Calculated ionisation energy, mean nearest-neighbour distance and surface energy of films with (111) faces

Calculations with PBEsol in SIESTA give the ionisation energy, mean nearest-neighbour distance and surface energy of the 7 films with (111) faces collected in the table.

```
crystal        crystal structure    film  ionisation energy (eV)  mean nearest-neighbour distance (Å)  surface energy (J/m²)
Cs2TiCl6(111)              Fm-3m  11.8 Å                    6.50                                2.612                   0.10
Li2O(111)           antifluorite  16.0 Å                    3.85                                2.005                   0.70
PdSe2(111)                  Pa-3   3.6 Å                    5.34                                2.421                   0.85
Ba2Si(111)          antifluorite   9.3 Å                    1.01                                3.400                   0.46
Rb2SnCl6(111)              Fm-3m   5.8 Å                    6.84                                2.678                   0.09
CaF2(111)               fluorite  15.7 Å                    7.89                                2.344                   0.49
Cs2TeCl6(111)              Fm-3m  12.0 Å                    6.18                                2.810                   0.09
```

Of all the crystals listed, Ba2Si(111) has the largest mean nearest-neighbour distance (3.400 Å) and Li2O(111) the smallest (2.005 Å). By and large, the mean nearest-neighbour distance falls as the surface energy rises in this table, so that a higher surface energy usually means a smaller mean nearest-neighbour distance. Not every pair fits, however. For Ba2Si(111) and Rb2SnCl6(111) the surface energy is 0.46 J/m² and 0.09 J/m², and the mean nearest-neighbour distance is 3.400 Å and 2.678 Å, so the higher surface energy here goes with the larger mean nearest-neighbour distance.